# Crystals that contain nitrogen: calculated density and volume per atom

The table below lists the density and volume per atom of 18 crystals that contain nitrogen, which I calculated with PBE in VASP. Unlike the other columns, the mean atomic mass came from the formula alone.

| crystal | structure | density (g/cm³) | volume per atom (Å³) | mean atomic mass (u) |
|---|---|---|---|---|
| Ta2Nb2CN3 | P-6m2 | 11.255 | 11.10 | 75 |
| TiWCN | P3m1 | 10.304 | 10.38 | 64 |
| AlTlNi6N2 | P4/mmm | 8.923 | 11.38 | 61 |
| Zr2TiTaN4 | P4/mmm | 8.655 | 11.21 | 58 |
| V5WN6 | C2/m | 8.053 | 8.98 | 44 |
| NbCrCN | P3m1 | 7.274 | 9.75 | 43 |
| InBN2 | I-42d | 6.498 | 9.81 | 38 |
| GaInN2 | Pm | 6.367 | 13.86 | 53 |
| Cr2CN | P-3m1 | 5.539 | 9.74 | 33 |
| In5Sb4N | R3m | 5.529 | 32.29 | 108 |
| ScGaN2 | P4/mmm | 5.467 | 10.83 | 36 |
| Al3Ga2InN6 | Pm | 4.904 | 11.83 | 35 |
| YSc4AlN6 | Pm | 4.500 | 11.68 | 32 |
| Si4GeSnN8 | Pm | 4.134 | 11.93 | 30 |
| GaAl3N4 | Pmc2_1 | 3.932 | 10.91 | 26 |
| Al2AsN | P-4m2 | 3.717 | 15.96 | 36 |
| AlB5N6 | P31m | 3.434 | 6.65 | 14 |
| Sc2Al3BN6 | Cm | 3.388 | 10.85 | 22 |

There was no clear trend between the volume per atom and the mean atomic mass in this set. With almost equal volume per atom, 11.10 Å³ for Ta2Nb2CN3 and 10.91 Å³ for GaAl3N4, the two still differed clearly in mean atomic mass, 75 u against 26 u.

As is usual for PBE, the volumes were probably slightly too large and the densities correspondingly slightly too low.